# Mean nearest-neighbour distance and formation energy for a set of crystals of space group P6/mmm

Calculations with SevenNet-0 in SevenNet provided the mean nearest-neighbour distance and formation energy of 15 crystals of space group P6/mmm, which are summarized in the table below.

```
crystal,mean nearest-neighbour distance (Å),formation energy (eV/atom)
LuB2,2.13,-0.73
LaGa2,2.78,-0.71
YPt5,2.76,-0.67
SrZrRu6Si4,2.54,-0.52
SrHfRu6Si4,2.54,-0.51
SrGa2,2.84,-0.49
SrTiRu6Si4,2.53,-0.42
ZrCo6Ge6,2.46,-0.36
ThCo2H2,2.03,-0.24
YCu5,2.57,-0.19
ScFe6Sn6,2.73,-0.16
CaNi5,2.49,-0.12
LiC6,1.57,-0.11
FeSb,2.65,-0.04
SnSb,3.12,0.08
```

The largest mean nearest-neighbour distance in the table belongs to SnSb, at 3.12 Å, and the smallest to LiC6, at 1.57 Å. In this table, the mean nearest-neighbour distance and the formation energy show no clear relation to each other.